Crystals that contain manganese compared by mean nearest-neighbour distance, density and net spin moment per atom

I calculated the mean nearest-neighbour distance, density and net spin moment per atom for 18 crystals that contain manganese with PBE, using Quantum ESPRESSO 7.5, and put the results in the table below. Mean atomic mass is just worked out from the formula, so it isn't a computed result like the other columns.

<table>
<tr><th>crystal</th><th>structure</th><th>mean nearest-neighbour distance (Å)</th><th>density (g/cm³)</th><th>mean atomic mass (u)</th><th>net moment per atom (μB)</th></tr>
<tr><td>Mn2NiAu</td><td>P4/mmm</td><td>2.61</td><td>10.49</td><td>91.4</td><td>2.132</td></tr>
<tr><td>MnCoNiPd</td><td>Pmmm</td><td>2.62</td><td>9.10</td><td>69.7</td><td>1.536</td></tr>
<tr><td>MnCo7</td><td>Cmm2</td><td>2.47</td><td>8.76</td><td>58.4</td><td>1.767</td></tr>
<tr><td>MnPtO4</td><td>Cmmm</td><td>1.93</td><td>8.40</td><td>52.3</td><td>0.520</td></tr>
<tr><td>MnAlNi6</td><td>P4/mmm</td><td>2.52</td><td>7.94</td><td>54.3</td><td>0.674</td></tr>
<tr><td>Mn3Co2Ni</td><td>P-3m1</td><td>2.49</td><td>7.92</td><td>56.9</td><td>2.188</td></tr>
<tr><td>MnFe2Ni</td><td>Pmmm</td><td>2.48</td><td>7.91</td><td>56.3</td><td>2.200</td></tr>
<tr><td>MnFeB</td><td>Fmmm</td><td>2.14</td><td>7.49</td><td>40.5</td><td>0.976</td></tr>
<tr><td>Mn2N</td><td>Pbcn</td><td>1.92</td><td>7.03</td><td>41.3</td><td>1.356</td></tr>
<tr><td>MnCoB2</td><td>Pmn2_1</td><td>1.97</td><td>6.99</td><td>33.9</td><td>0.496</td></tr>
<tr><td>BaMn2As2</td><td>I4/mmm</td><td>2.61</td><td>6.39</td><td>79.4</td><td>0.798</td></tr>
<tr><td>BaSrMnSnO6</td><td>P3m1</td><td>2.11</td><td>5.39</td><td>49.5</td><td>0.300</td></tr>
<tr><td>MnO2</td><td>fluorite</td><td>2.07</td><td>5.29</td><td>29.0</td><td>1.000</td></tr>
<tr><td>V2MnAuO7</td><td>C2</td><td>1.78</td><td>5.26</td><td>42.3</td><td>0.364</td></tr>
<tr><td>MnCdSe2</td><td>I-42d</td><td>2.56</td><td>4.99</td><td>81.3</td><td>0.000</td></tr>
<tr><td>MnS2</td><td>Pa-3</td><td>2.28</td><td>4.70</td><td>39.7</td><td>0.334</td></tr>
<tr><td>MgMnSeO</td><td>Cm</td><td>2.27</td><td>4.70</td><td>43.6</td><td>0.000</td></tr>
<tr><td>MgMnSe2</td><td>P-4m2</td><td>2.55</td><td>3.81</td><td>59.3</td><td>0.000</td></tr>
</table>

The mean net spin moment per atom is 1.746 μB among the 5 crystals that contain nickel and 0.609 μB among the remaining ones. There is a general tendency for the density to be higher where the net spin moment per atom is larger, with some exceptions. A case that breaks the pattern is Mn2N. Its net spin moment per atom is larger than that of MnPtO4 (1.356 μB vs. 0.520 μB), and still its density is lower, 7.03 g/cm³ against 8.40 g/cm³ for MnPtO4. Expect the densities here to be slightly low, since PBE usually gives volumes slightly larger than measured.